Crystals that contain cobalt: volume per atom and net spin moment per atom

Calculated volume per atom and net spin moment per atom for 13 crystals that contain cobalt. Method: PBEsol. Code: GPAW 26.7.0.

| crystal | structure | volume per atom (Å³) | net moment per atom (μB) |
|---|---|---|---|
| CoSi | Pnma | 11.38 | 0.09 |
| CoNiW2 | P4/mmm | 13.02 | 0.10 |
| Co5Ru2Si2Ge2 | P3m1 | 12.41 | 0.20 |
| MgCoO2 | P4/mmm | 9.63 | 0.38 |
| Co2NF | R3m | 10.81 | 0.48 |
| TiCrCoNiSb2 | R3m | 16.42 | 0.50 |
| CoAgBr2 | R3m | 24.01 | 0.51 |
| FeCo2O4 | spinel | 9.35 | 0.57 |
| AlCo2 | cubic Laves | 11.84 | 0.82 |
| Co3Mo | P-6m2 | 11.76 | 0.96 |
| Co7Ir | Fmmm | 11.02 | 1.44 |
| MnFeCoPt | P4mm | 12.68 | 2.12 |
| Fe3Co | Pmma | 11.12 | 2.27 |

In this table, net spin moment per atom does not track volume per atom in any visible way. CoAgBr2 has the largest volume per atom in the table, 24.01 Å³. FeCo2O4 has the smallest, 9.35 Å³.